## Crystals that contain tin: estimated Vickers hardness and transverse speed of sound

The table below lists the estimated Vickers hardness and transverse speed of sound of 10 crystals that contain tin. All values were calculated with PET-MAD-S 1.6 in UPET.

\begin{tabular}{lrr}
\hline
crystal & estimated Vickers hardness (GPa) & transverse speed of sound (km/s) \\
\hline
SiSn (wurtzite) & 4.50 & 2.587 \\
Si21GeSn2 (Cmm2) & 5.96 & 3.780 \\
Si2Ge3Sn (Cc) & 6.06 & 2.949 \\
GeSn2C (Cm) & 6.47 & 2.631 \\
Si5Ge5SnC (Pm) & 7.15 & 3.305 \\
GeSn6C5 (R3) & 9.86 & 3.153 \\
Si4GeSnN8 (Pm) & 11.65 & 4.279 \\
SnC (zinc blende) & 12.84 & 3.551 \\
SiGe4SnN8 (I-4) & 15.08 & 4.212 \\
Si5GeSnC5 (Cm) & 18.27 & 5.306 \\
\hline
\end{tabular}

The transverse speed of sound ranges from 2.587 km/s for SiSn to 5.306 km/s for Si5GeSnC5. It can be seen that transverse speed of sound and estimated Vickers hardness mostly rise together: the crystals with a higher transverse speed of sound usually have a higher estimated Vickers hardness. An exception to this tendency is formed by Si21GeSn2 and GeSn6C5. The transverse speed of sound of Si21GeSn2 is higher (3.780 km/s against 3.153 km/s), yet its estimated Vickers hardness (5.96 GPa) is lower than that of GeSn6C5 (9.86 GPa). Calculations of this kind do not show whether all of these crystals can be made. Some of them exist only on paper.